## Point defects in crystals that contain palladium compared by density of states near the Fermi level, distance to the site's neighbours and substitution energy

We calculated the density of states near the Fermi level, distance to the site's neighbours and substitution energy of 7 point defects in crystals that contain palladium with r2SCAN+SOC, running the calculations in the unnamed plane-wave code. The table gathers the results.

```
crystal  crystal structure                      defect  DOS within 0.4 eV of the Fermi level (states/eV per atom)  mean distance to neighbours (Å)  substitution energy (eV)
Cu3Pd           Cu3Au type  Ag-doped, cell of 32 atoms                                                      0.311                           2.6199                      0.65
Pd5SnP              P4/mmm  Sb-doped, cell of 28 atoms                                                      0.417                           2.8560                      0.61
AlPd                 P2_13  Ga-doped, cell of 32 atoms                                                      0.261                           2.6173                      0.56
LiPd2Sn            Heusler  Zn-doped, cell of 32 atoms                                                      0.380                           2.6747                      0.43
CaNbPd6             P4/mmm  Mg-doped, cell of 32 atoms                                                      0.407                           2.8381                      0.15
Pd                     fcc   V-doped, cell of 27 atoms                                                      1.449                           2.7079                     -1.77
CuPd             CsCl type  Sn-doped, cell of 32 atoms                                                      0.520                           2.6371                     -1.80
```

Sort the rows by density of states near the Fermi level and the substitution energy mostly drops as you go, so a higher density of states near the Fermi level usually means a lower substitution energy. Not every pair follows this rule. Sb-doped Pd5SnP has a higher density of states near the Fermi level than Zn-doped LiPd2Sn (0.417 states/eV per atom against 0.380 states/eV per atom), yet its substitution energy is higher: 0.61 eV against 0.43 eV. The highest density of states near the Fermi level belongs to V-doped Pd (1.449 states/eV per atom), the lowest to Ga-doped AlPd (0.261 states/eV per atom). These are neutral defects. Their energies are for exchanging atoms with the pure elements.